Listed here are the mean nearest-neighbour distance and surface energy of 18 films that contain aluminium. All values were obtained from SevenNet-0 calculations run in SevenNet.

```
crystal           crystal structure    film  mean nearest-neighbour distance (Å)  surface energy (J/m²)
Al2NiCu(110)                 P4/mmm   6.2 Å                                2.470                   1.05
TaAlO4(001)                    C2/m  12.3 Å                                1.879                   0.68
ScAlCu2O4(11-20)              P-3m1   4.5 Å                                1.853                   1.04
Nb2AlC(10-10)              P6_3/mmc   8.1 Å                                2.315                   2.62
Al2CoRh(110)                 P4/mmm   4.2 Å                                2.430                   2.06
TiAl2(001)                     Cmcm   3.8 Å                                2.769                   1.66
ScAl2InO6(010)               P2_1/c   7.7 Å                                1.812                   0.98
Al2CoCu(110)                 P4/mmm   6.0 Å                                2.448                   1.38
Al4CuRu(100)                   I422   6.0 Å                                2.522                   1.45
AlPt(001)                     P2_13  12.2 Å                                2.563                   0.97
Li5Al4(11-20)                 P-3m1   4.5 Å                                2.695                   0.66
AlGa2As3(010)                  Imm2  18.1 Å                                2.469                   0.54
AlGaSbP(11-20)                  R3m   8.2 Å                                2.431                   0.43
ScZnAlO4(11-20)                 R3m   4.8 Å                                1.885                   1.22
Zn2Al3(001)                    C2/m   6.0 Å                                2.731                   0.53
AlBiO3(11-20)                   R-3  10.1 Å                                1.934                   0.62
YScAlN3(11-20)                 P3m1   4.8 Å                                2.065                   2.07
AlGa2Sb2As(100)               I-4m2   5.3 Å                                2.685                   0.05
```

The largest mean nearest-neighbour distance in the table is found for TiAl2(001) (2.769 Å), and the smallest mean nearest-neighbour distance for ScAl2InO6(010) (1.812 Å). Within this table, mean nearest-neighbour distance cannot be predicted from surface energy in any evident way. Although the surface energy is nearly equal for ScAl2InO6(010) (0.98 J/m²) and AlPt(001) (0.97 J/m²), their mean nearest-neighbour distance differs clearly: 1.812 Å against 2.563 Å.